Density and volume per atom for crystals of space group I4/mmm

The table lists 15 crystals of space group I4/mmm with their density and volume per atom, calculated with PBE in VASP. Values of mean atomic mass follow directly from the chemical formula.

```
crystal  mean atomic mass (u)  density (g/cm³)  volume per atom (Å³)
HfH8                    20.73              6.3                  5.48
CrB3                    21.11              4.9                  7.10
AlGa2N3                 34.74              6.2                  9.33
CaC3                    19.03              2.9                 11.05
Al2Ru                   51.68              6.1                 14.01
YbC2                    65.69              7.7                 14.16
Al4Co                   33.37              3.8                 14.59
LiMo3                   73.70              8.2                 15.00
Ta2NbO2                 97.36             10.7                 15.16
TaRu2                  127.70             13.5                 15.66
WMo2                   125.25             13.0                 15.96
ZnS2                    43.17              3.9                 18.29
Ge2Sn3                 100.28              6.7                 24.73
WBr4F2                  77.35              3.8                 33.75
Cs                     132.91              1.9                117.44
```

The volume per atom of Cs, 117.44 Å³, is the largest volume per atom in the table. At the other end stands HfH8 with 5.48 Å³. A tendency is seen for the mean atomic mass to be higher in crystals whose volume per atom is larger. WBr4F2 and TaRu2 run against this. WBr4F2 has the larger volume per atom (33.75 Å³ against 15.66 Å³), but its mean atomic mass, 77.35 u, is lower than the 127.70 u of TaRu2.